Calculations with PBEsol, run in VASP, gave the band gap, formation energy, effective hole mass and density of 17 crystals that contain antimony, which are listed in the table.

| crystal | structure | band gap (eV) | formation energy (eV/atom) | hole mass (mₑ) | density (g/cm³) |
|---|---|---|---|---|---|
| Al7Sb4P3 | R3m | 0.34 | -0.228 | 0.3 | 3.6 |
| Ti2AlNi2Sb | R3m | 0.49 | -0.600 | 0.8 | 6.3 |
| Li18SbAs5 | P-62m | 0.49 | -0.696 | 0.5 | 2.6 |
| K5BaSrSb3 | I-4m2 | 0.52 | -0.589 | 0.5 | 3.1 |
| Al6Sb2AsP3 | Pm | 0.58 | -0.342 | 0.3 | 3.4 |
| Al7SbAs2P4 | Cm | 0.61 | -0.444 | 0.3 | 3.1 |
| CsNa2Sb | Heusler | 0.70 | -0.386 | 0.2 | 3.9 |
| Al8SbAs3P4 | R3m | 0.72 | -0.428 | 0.3 | 3.2 |
| Al6Sb5As | P31m | 0.88 | -0.151 | 0.2 | 4.2 |
| Al8Sb7As | Fmm2 | 1.04 | -0.144 | 0.2 | 4.2 |
| Sb3AsS3 | R3m | 1.43 | -0.066 | 1.0 | 4.6 |
| BiSbO4 | P2_1/c | 1.44 | -1.360 | 1.2 | 7.4 |
| Li2NbSbO6 | Amm2 | 1.47 | -1.980 | 2.5 | 3.8 |
| Li3SbSe3 | R-3 | 1.65 | -0.851 | 1.1 | 4.1 |
| Hf2TlSbO6 | Amm2 | 2.59 | -2.575 | 0.7 | 9.3 |
| Sc3SbO6 | R3 | 2.59 | -2.994 | 3.2 | 4.8 |
| SrCaSb4O12 | P-31m | 2.86 | -2.013 | 3.4 | 5.3 |

The 5 crystals that contain oxygen had a mean effective hole mass of 2.2 mₑ, against 0.5 mₑ for the remaining crystals. The formation energy and the effective hole mass mostly ran in opposite directions: crystals with a higher formation energy generally showed a smaller effective hole mass. Against this tendency, Sb3AsS3 had a higher formation energy than Al7SbAs2P4 (-0.066 eV/atom against -0.444 eV/atom) but an effective hole mass that was larger (1.0 mₑ against 0.3 mₑ).

We did not determine whether every crystal in the list can be made. Some of them exist only on paper, and calculations of this kind do not decide the question.